The table lists the band gap, volume per atom and density of 13 crystals that contain calcium, all calculated with WC in GPAW 26.7.0.

| crystal | structure | band gap (eV) | volume per atom (Å³) | density (g/cm³) |
|---|---|---|---|---|
| CaSnO3 | cubic perovskite | 1.775 | 12.9 | 5.31 |
| CaO | rock salt | 3.592 | 13.6 | 3.42 |
| CaCu2Ge2 | I4/mmm | 0.000 | 17.1 | 6.07 |
| CaPd5 | P6/mmm | 0.000 | 17.7 | 8.96 |
| Ca2C | antifluorite | 0.190 | 20.0 | 2.55 |
| Ca4Cl5F3 | P-43m | 5.160 | 20.5 | 2.66 |
| Ca2MgS3 | P-3m1 | 2.367 | 20.7 | 2.68 |
| CaGa2P2 | P6_3/mmc | 0.150 | 20.9 | 3.84 |
| CaCo2Se4 | spinel | 0.524 | 20.9 | 5.38 |
| Ca2ZrHfS6 | R3 | 1.484 | 23.1 | 3.90 |
| CaSe | CsCl type | 0.654 | 23.3 | 4.24 |
| CaIn2As2 | P6_3/mmc | 0.000 | 26.3 | 5.29 |
| CaBi3 | Cu3Au type | 0.000 | 29.8 | 9.29 |

- The density of Ca4Cl5F3, 2.66 g/cm³, was close to that of Ca2MgS3, 2.68 g/cm³. Their band gaps differed clearly, however: 5.160 eV against 2.367 eV.
- Where the density was higher, the band gap was usually smaller.
- CaSnO3 and Ca2C went against this. With a density of 5.31 g/cm³, CaSnO3 exceeded Ca2C, at 2.55 g/cm³, yet the band gap of CaSnO3 was 1.775 eV and thus larger than the 0.190 eV of Ca2C.
- Another exception concerned CaCo2Se4 and CaGa2P2. Although CaCo2Se4 had the higher density, at 5.38 g/cm³ against 3.84 g/cm³, its band gap was larger, at 0.524 eV against 0.150 eV for CaGa2P2.